For 12 films that contain molybdenum, the work function and mean nearest-neighbour distance were calculated with PBE, using Quantum ESPRESSO, and are collected in the table.

| crystal | crystal structure | film | work function (eV) | mean nearest-neighbour distance (Å) |
|---|---|---|---|---|
| TiNb2Mo(010) | – | 9 Å, Ti at the surface | 4.5 | 2.76 |
| NbW2Mo(010) | Imm2 | 9.1 Å | 4.6 | 2.71 |
| TaW2Mo2(100) | – | 13 Å, Ta at the surface | 3.8 | 2.70 |
| WMo(110) | CsCl type | 13.5 Å | 4.7 | 2.69 |
| WMo2(11-20) | P-3m1 | 11.2 Å | 4.6 | 2.68 |
| MnMo(100) | Cmmm | 9.3 Å | 3.8 | 2.55 |
| NbMo2(0001) | CdI2 type | 5.6 Å | 3.8 | 2.54 |
| MoSi2(001) | I4/mmm | 3.9 Å | 4.4 | 2.49 |
| CoMoSi(100) | Pnma | 12.1 Å | 4.8 | 2.35 |
| W2MoN3(10-10) | P-62m | 17.2 Å | 4.6 | 2.16 |
| WMo3N2(100) | Imm2 | 4.2 Å | 3.9 | 2.10 |
| Mo6C5(110) | C2/m | 4.4 Å | 4.0 | 2.03 |

In these data, the mean nearest-neighbour distance gives no clear indication of the work function. A similar mean nearest-neighbour distance, 2.70 Å for TaW2Mo2(100) and 2.68 Å for WMo2(11-20), is accompanied by a clearly different work function: 3.8 eV and 4.6 eV respectively.